Calculations with PBE in VASP 6.6.1 gave the volume per atom and density of 20 crystals of three elements, which are listed here. The mean atomic mass in the table is taken from the chemical formula, not from the calculations.

| crystal | volume per atom (Å³) | mean atomic mass (u) | density (g/cm³) |
|---|---|---|---|
| LiBH4 (P4/mmm) | 6.5 | 3.63 | 0.92 |
| PdRu2B4 (P3m1) | 9.9 | 50.26 | 8.41 |
| TiMnH6 (Fm-3m) | 10.2 | 13.61 | 2.23 |
| Li4BH (P-3m1) | 11.5 | 6.60 | 0.95 |
| NbAl4N3 (Im-3m) | 12.1 | 30.36 | 4.16 |
| GaInO2 (Amm2) | 15.5 | 54.14 | 5.81 |
| In2Ni3Se2 (R-3m) | 17.7 | 80.52 | 7.54 |
| Zr2Ta3O2 (P6/mmm) | 18.3 | 108.19 | 9.81 |
| Al2P3Te (P6/mmm) | 19.0 | 45.75 | 4.00 |
| Ti3SbP (Pm-3m) | 19.2 | 59.27 | 5.12 |
| Cu3As3Te (Pm-3m) | 19.5 | 77.57 | 6.61 |
| ErAlF2 (P4/mmm) | 20.2 | 58.06 | 4.78 |
| Be3Te2O (P4mm) | 20.5 | 49.71 | 4.03 |
| Hf2SnS2 (P-3m1) | 21.9 | 107.96 | 8.20 |
| MgSn3S6 (P-31m) | 24.6 | 57.28 | 3.86 |
| YSb3As4 (Pm-3m) | 26.2 | 94.23 | 5.97 |
| HfSn2Se6 (R-3) | 30.9 | 98.86 | 5.31 |
| SrCaTe2 (R-3m) | 35.2 | 95.72 | 4.51 |
| In2TeBr4 (R-3m) | 39.0 | 96.69 | 4.12 |
| Tl3HBr2 (P6/mmm) | 43.4 | 128.99 | 4.93 |

The volume per atom is mostly larger where the mean atomic mass is higher, though not in every case. Zr2Ta3O2 and MgSn3S6 run against this tendency: Zr2Ta3O2 has the higher mean atomic mass (108.19 u against 57.28 u), yet its volume per atom is smaller (18.3 Å³ against 24.6 Å³). Likewise, In2Ni3Se2 has a higher mean atomic mass than Be3Te2O (80.52 u and 49.71 u, respectively), while the volume per atom of In2Ni3Se2 (17.7 Å³) is smaller than that of Be3Te2O (20.5 Å³). Crystals that contain boron, 3 in number, average a volume per atom of 9.3 Å³. The rest average 23.1 Å³.